### Table of surface energy, mean nearest-neighbour distance, electron affinity and ionisation energy for films that contain cadmium

The table below lists the surface energy, mean nearest-neighbour distance, electron affinity and ionisation energy of 12 films that contain cadmium. All values were calculated with PBEsol in VASP 6.6.1.

```json
[
  {"crystal": "MgCd3Se3S(11-20)", "crystal structure": "R3m", "film": "8.5 Å", "surface energy (J/m²)": 0.381, "mean nearest-neighbour distance (Å)": 2.528, "electron affinity (eV)": 4.2, "ionisation energy (eV)": 5.9},
  {"crystal": "Cd2TeSe(11-20)", "crystal structure": "P3m1", "film": "8.9 Å", "surface energy (J/m²)": 0.233, "mean nearest-neighbour distance (Å)": 2.642, "electron affinity (eV)": 4.1, "ionisation energy (eV)": 5.6},
  {"crystal": "CdBiS2Br(010)", "crystal structure": "C2/m", "film": "6.0 Å", "surface energy (J/m²)": 0.552, "mean nearest-neighbour distance (Å)": 2.594, "electron affinity (eV)": 4.6, "ionisation energy (eV)": 5.6},
  {"crystal": "Cd2HgTeS2(11-20)", "crystal structure": "P3m1", "film": "8.6 Å", "surface energy (J/m²)": 0.225, "mean nearest-neighbour distance (Å)": 2.530, "electron affinity (eV)": 4.4, "ionisation energy (eV)": 5.5},
  {"crystal": "MgCdSe2(11-20)", "crystal structure": "P3m1", "film": "6.4 Å", "surface energy (J/m²)": 0.409, "mean nearest-neighbour distance (Å)": 2.548, "electron affinity (eV)": 3.8, "ionisation energy (eV)": 6.0},
  {"crystal": "MgCd2S3(010)", "crystal structure": "Imm2", "film": "12.2 Å", "surface energy (J/m²)": 0.446, "mean nearest-neighbour distance (Å)": 2.454, "electron affinity (eV)": 4.3, "ionisation energy (eV)": 6.3},
  {"crystal": "Mg2Cd2HgS5(11-20)", "crystal structure": "R3m", "film": "8.2 Å", "surface energy (J/m²)": 0.451, "mean nearest-neighbour distance (Å)": 2.433, "electron affinity (eV)": 4.2, "ionisation energy (eV)": 6.0},
  {"crystal": "CdTe(110)", "crystal structure": "zinc blende", "film": "13.8 Å", "surface energy (J/m²)": 0.270, "mean nearest-neighbour distance (Å)": 2.779, "electron affinity (eV)": 4.0, "ionisation energy (eV)": 5.2},
  {"crystal": "Cd4HgTe5(11-20)", "crystal structure": "R3m", "film": "6.9 Å", "surface energy (J/m²)": 0.269, "mean nearest-neighbour distance (Å)": 2.771, "electron affinity (eV)": 3.9, "ionisation energy (eV)": 5.2},
  {"crystal": "Cd2Pb3Te4Se(11-20)", "crystal structure": "R-3m", "film": "4.4 Å", "surface energy (J/m²)": 0.208, "mean nearest-neighbour distance (Å)": 2.824, "electron affinity (eV)": 3.9, "ionisation energy (eV)": 5.0},
  {"crystal": "Cd2SeS(11-20)", "crystal structure": "R3m", "film": "6.3 Å", "surface energy (J/m²)": 0.398, "mean nearest-neighbour distance (Å)": 2.507, "electron affinity (eV)": 4.1, "ionisation energy (eV)": 5.7},
  {"crystal": "Cd5Te4Se(11-20)", "crystal structure": "R3m", "film": "9.1 Å", "surface energy (J/m²)": 0.257, "mean nearest-neighbour distance (Å)": 2.719, "electron affinity (eV)": 4.0, "ionisation energy (eV)": 5.4}
]
```

- Looking down the table, one sees that the ionisation energy mostly runs opposite to the mean nearest-neighbour distance: crystals with a larger mean nearest-neighbour distance usually have a lower ionisation energy.
- A comparison of MgCdSe2(11-20) with Cd2SeS(11-20) runs against this tendency: MgCdSe2(11-20) has a larger mean nearest-neighbour distance (2.548 Å against 2.507 Å), and yet its ionisation energy, 6.0 eV, is higher than the 5.7 eV of Cd2SeS(11-20).
- Among the crystals in the table, Cd2Pb3Te4Se(11-20) has the largest mean nearest-neighbour distance (2.824 Å) and Mg2Cd2HgS5(11-20) has the smallest mean nearest-neighbour distance (2.433 Å).